Data for crystals of space group Cmmm that contain oxygen: band gap, density and volume per atom

The 18 crystals of space group Cmmm that contain oxygen below are listed with their band gap, density and volume per atom, computed by r2SCAN+D3(BJ)-ATM in the unnamed code. Unlike the other columns, the mean atomic mass requires no calculation beyond the formula.

```
crystal     mean atomic mass (u)  band gap (eV)  density (g/cm³)  volume per atom (Å³)
ZrHfO4                        56            4.2             7.30                12.657
Si3GeO8                       24            5.0             4.86                 8.114
SnSiO4                        35            3.1             5.95                 9.802
SiGeO4                        27            4.1             5.37                 8.486
ZrSi3O8                       25            3.5             4.68                 8.965
ZrTi3O8                       30            2.3             4.59                10.943
Ba3Ti2SnO9                    51            2.7             6.51                13.105
SrCaZr2O6                     41            3.8             5.00                13.500
TiIrO4                        51            0.0             7.97                10.553
HfTiO4                        48            2.6             7.04                11.415
TiSi3O8                       22            2.2             4.29                 8.387
SrCaTi2O6                     32            2.3             4.60                11.520
Sc2TaNbO8                     41            2.7             5.76                11.809
Si3SnO8                       28            4.4             5.23                 8.753
ZrSiO4                        31            2.0             4.95                10.244
Ta2O5                         63            2.7             7.63                13.742
SrCaHf2O6                     58            4.3             7.27                13.270
HfSiO4                        45            2.4             7.42                10.095
```

- Ta2O5 has the largest volume per atom in the table, 13.742 Å³. The smallest is that of Si3GeO8, 8.114 Å³.
- Crystals with a higher mean atomic mass tend to have a larger volume per atom.
- A deviation: TiIrO4 has mean atomic mass 51 u and volume per atom 10.553 Å³, while SrCaZr2O6 has mean atomic mass 41 u and volume per atom 13.500 Å³. Although the mean atomic mass of TiIrO4 is higher, its volume per atom is smaller.
- Mean volume per atom: 9.106 Å³ for the 8 crystals that contain silicon, 12.251 Å³ for the rest.
- The volume per atom shows no steady trend down the group: SrCaTi2O6 11.520 Å³, SrCaZr2O6 13.500 Å³, SrCaHf2O6 13.270 Å³.